My calculations with MACE-MPA-0 in MACE gave the density and mean nearest-neighbour distance of the 6 crystals of four elements shown in the table. The column with the mean atomic mass only depends on the formula, so it is not a calculated result.

| crystal | structure | density (g/cm³) | mean nearest-neighbour distance (Å) | mean atomic mass (u) |
|---|---|---|---|---|
| Cs2LiMoF6 | Fm-3m | 4.51 | 2.35 | 48.27 |
| SrZrPI | R3m | 5.14 | 2.85 | 84.18 |
| Zr2HfGe2O10 | R-3m | 7.04 | 2.10 | 44.41 |
| LaNbPb2O6 | P4/mmm | 7.53 | 2.27 | 74.22 |
| Ba3Ta2CoO9 | P-3m1 | 7.60 | 2.19 | 65.12 |
| Hf4NbAlC6 | C2 | 10.39 | 2.28 | 75.49 |

As far as I can see, the mean nearest-neighbour distance tends to be larger where the mean atomic mass is higher, with some exceptions. An example that breaks the pattern is LaNbPb2O6 compared with Cs2LiMoF6. Its mean atomic mass (74.22 u) is higher than that of Cs2LiMoF6 (48.27 u), and still its mean nearest-neighbour distance (2.27 Å) is smaller than the 2.35 Å of Cs2LiMoF6. At the top of the range for mean nearest-neighbour distance is SrZrPI with 2.85 Å, and at the bottom is Zr2HfGe2O10 with 2.10 Å.